Each of the 9 films that contain aluminium in the table has been treated with PBE+D3 in CP2K, and the band gap, ionisation energy and electron affinity given there are the results of these calculations. Before these calculations, all structures were relaxed with PBE.

| crystal | crystal structure | film | band gap (eV) | ionisation energy (eV) | electron affinity (eV) |
|---|---|---|---|---|---|
| AlInS3(10-10) | R-3 | 5.5 Å | 1.72 | 6.4 | 4.67 |
| ZnAlInO4(11-20) | R3m | 8.2 Å | 1.64 | 6.1 | 4.49 |
| AlAs(110) | zinc blende | 18.2 Å | 0.98 | 5.4 | 4.40 |
| Al3Ga2As2P3(11-20) | R3m | 7.9 Å | 1.28 | 5.5 | 4.25 |
| AlPO4(001) | P2_1 | 9.0 Å | 3.70 | 7.8 | 4.11 |
| Al3Ga3Sb3As2P(10-10) | P31m | 18.8 Å | 0.49 | 4.4 | 3.94 |
| Al2O3(11-20) | R-3c | 4.8 Å | 2.88 | 6.8 | 3.88 |
| GaAl3N4(11-20) | P3m1 | 4.7 Å | 1.79 | 5.5 | 3.66 |
| AlN(110) | zinc blende | 6.2 Å | 2.56 | 5.8 | 3.24 |

The table shows a general tendency for the ionisation energy to rise with the band gap, even if individual crystals depart from it. The tendency is not without exceptions. Thus GaAl3N4(11-20) has a larger band gap than ZnAlInO4(11-20) (1.79 eV against 1.64 eV), yet its ionisation energy is lower: 5.5 eV compared with 6.1 eV. A further exception is provided by AlN(110) and AlInS3(10-10). Although AlN(110) has the larger band gap (2.56 eV against 1.72 eV), its ionisation energy is lower than that of AlInS3(10-10) (5.8 eV against 6.4 eV). The 3 crystals that contain arsenic have a mean band gap of 0.92 eV, compared with 2.38 eV for the rest. Of the crystals listed, AlPO4(001) has the largest band gap, at 3.70 eV, and Al3Ga3Sb3As2P(10-10) the smallest, at 0.49 eV.